Log entry: volume per atom, shear modulus and Poisson's ratio of crystals of two elements

I calculated the volume per atom, shear modulus and Poisson's ratio of 8 crystals of two elements with PBEsol in GPAW 26.7.0, and the table below lists the results.

\begin{tabular}{lrrrr}
\hline
crystal & structure & volume per atom (Å³) & shear modulus (GPa) & Poisson's ratio \\
\hline
WP & I4\_1md & 14.321 & 123 & 0.30 \\
YCd & CsCl type & 24.983 & 30 & 0.30 \\
InS & Pnnm & 22.944 & 21 & 0.25 \\
Al3Rh & Cu3Au type & 14.286 & 50 & 0.35 \\
PbBi & CsCl type & 30.073 & 8 & 0.42 \\
CdTe & zinc blende & 33.852 & 15 & 0.35 \\
HfO2 & P4\_2/nmc & 10.924 & 83 & 0.33 \\
Si2Ge & I-4m2 & 20.990 & 58 & 0.22 \\
\hline
\end{tabular}

CdTe has the largest volume per atom in the table (33.852 Å³), and HfO2 has the smallest volume per atom (10.924 Å³). Crystals with a higher shear modulus mostly have a smaller volume per atom, though not in every case. One exception is WP: its shear modulus is higher than that of Al3Rh (123 GPa against 50 GPa), yet its volume per atom is larger (14.321 Å³ against 14.286 Å³).